## Distance to the site's neighbours, change in volume per atom and density of states near the Fermi level of point defects in crystals that contain palladium: Calculated Values

The distance to the site's neighbours, change in volume per atom and density of states near the Fermi level of 18 point defects in crystals that contain palladium were computed in the unnamed code at the PBEsol level and are listed here.

```json
[
  {"crystal": "V2AuPdS4", "crystal structure": "P-3m1", "defect": "Mn-doped, cell of 32 atoms", "mean distance to neighbours (Å)": 2.2704, "change in volume (%)": -0.78, "DOS within 0.4 eV of the Fermi level (states/eV per atom)": 0.41},
  {"crystal": "PdTe2", "crystal structure": "CdI2 type", "defect": "S-doped, cell of 54 atoms", "mean distance to neighbours (Å)": 2.4829, "change in volume (%)": -0.74, "DOS within 0.4 eV of the Fermi level (states/eV per atom)": 0.47},
  {"crystal": "NiPdGe", "crystal structure": "P4/nmm", "defect": "12.5% Fe", "mean distance to neighbours (Å)": 2.5887, "change in volume (%)": 0.08, "DOS within 0.4 eV of the Fermi level (states/eV per atom)": 0.38},
  {"crystal": "BaPdSiGe2", "crystal structure": "I4mm", "defect": "As-doped, cell of 25 atoms", "mean distance to neighbours (Å)": 2.5958, "change in volume (%)": 0.05, "DOS within 0.4 eV of the Fermi level (states/eV per atom)": 0.34},
  {"crystal": "AlPd", "crystal structure": "P2_13", "defect": "Ge-doped, cell of 32 atoms", "mean distance to neighbours (Å)": 2.5996, "change in volume (%)": 0.22, "DOS within 0.4 eV of the Fermi level (states/eV per atom)": 0.21},
  {"crystal": "PdGe", "crystal structure": "Pnma", "defect": "12.5% Si", "mean distance to neighbours (Å)": 2.6006, "change in volume (%)": -0.99, "DOS within 0.4 eV of the Fermi level (states/eV per atom)": 0.28},
  {"crystal": "Pd2SiGe", "crystal structure": "Pmc2_1", "defect": "Al-doped, cell of 32 atoms", "mean distance to neighbours (Å)": 2.6491, "change in volume (%)": 0.22, "DOS within 0.4 eV of the Fermi level (states/eV per atom)": 0.26},
  {"crystal": "NiPd", "crystal structure": "C2/m", "defect": "12.5% Ag", "mean distance to neighbours (Å)": 2.6608, "change in volume (%)": 3.08, "DOS within 0.4 eV of the Fermi level (states/eV per atom)": 1.40},
  {"crystal": "Ti2Pd", "crystal structure": "I4/mmm", "defect": "20% Pt", "mean distance to neighbours (Å)": 2.7064, "change in volume (%)": -0.06, "DOS within 0.4 eV of the Fermi level (states/eV per atom)": 0.75},
  {"crystal": "Pd", "crystal structure": "fcc", "defect": "3.7% Ta", "mean distance to neighbours (Å)": 2.7156, "change in volume (%)": 0.30, "DOS within 0.4 eV of the Fermi level (states/eV per atom)": 1.38},
  {"crystal": "PdPt4", "crystal structure": "C2/m", "defect": "12.5% Ni, +0.5% biaxial strain in the (001) plane", "mean distance to neighbours (Å)": 2.7311, "change in volume (%)": -1.84, "DOS within 0.4 eV of the Fermi level (states/eV per atom)": 1.48},
  {"crystal": "LaPd2Sb2", "crystal structure": "P4/nmm", "defect": "25% Pb", "mean distance to neighbours (Å)": 2.7330, "change in volume (%)": 1.12, "DOS within 0.4 eV of the Fermi level (states/eV per atom)": 0.45},
  {"crystal": "V3Pd", "crystal structure": "Pm-3n", "defect": "16.7% Mo", "mean distance to neighbours (Å)": 2.7839, "change in volume (%)": 2.34, "DOS within 0.4 eV of the Fermi level (states/eV per atom)": 1.28},
  {"crystal": "In3Pd2", "crystal structure": "P-3m1", "defect": "11.1% Pb", "mean distance to neighbours (Å)": 2.8123, "change in volume (%)": 2.22, "DOS within 0.4 eV of the Fermi level (states/eV per atom)": 0.29},
  {"crystal": "InPd3", "crystal structure": "I4/mmm", "defect": "Pb-doped, cell of 32 atoms", "mean distance to neighbours (Å)": 2.8398, "change in volume (%)": 0.58, "DOS within 0.4 eV of the Fermi level (states/eV per atom)": 0.54},
  {"crystal": "ScInPdPt", "crystal structure": "F-43m", "defect": "Tl-doped, cell of 32 atoms", "mean distance to neighbours (Å)": 2.8618, "change in volume (%)": 0.37, "DOS within 0.4 eV of the Fermi level (states/eV per atom)": 0.49},
  {"crystal": "Pd2Pt2Si3Ge", "crystal structure": "Pm", "defect": "16.7% Bi, −1.6% biaxial strain in the (001) plane", "mean distance to neighbours (Å)": 3.0036, "change in volume (%)": 8.89, "DOS within 0.4 eV of the Fermi level (states/eV per atom)": 0.37},
  {"crystal": "CaPd5", "crystal structure": "P6/mmm", "defect": "Sr-doped, cell of 36 atoms", "mean distance to neighbours (Å)": 3.3188, "change in volume (%)": 0.56, "DOS within 0.4 eV of the Fermi level (states/eV per atom)": 0.82}
]
```

In most pairs, the crystal with the larger distance to the site's neighbours also has the larger change in volume per atom. The tendency fails for PdPt4 with 12.5% Ni and NiPdGe with 12.5% Fe. Although PdPt4 with 12.5% Ni has the larger distance to the site's neighbours, 2.7311 Å against 2.5887 Å, its change in volume per atom of −1.84 % is smaller than the 0.08 % of NiPdGe with 12.5% Fe. The largest distance to the site's neighbours in the table belongs to Sr-doped CaPd5, at 3.3188 Å, and the smallest to Mn-doped V2AuPdS4, at 2.2704 Å.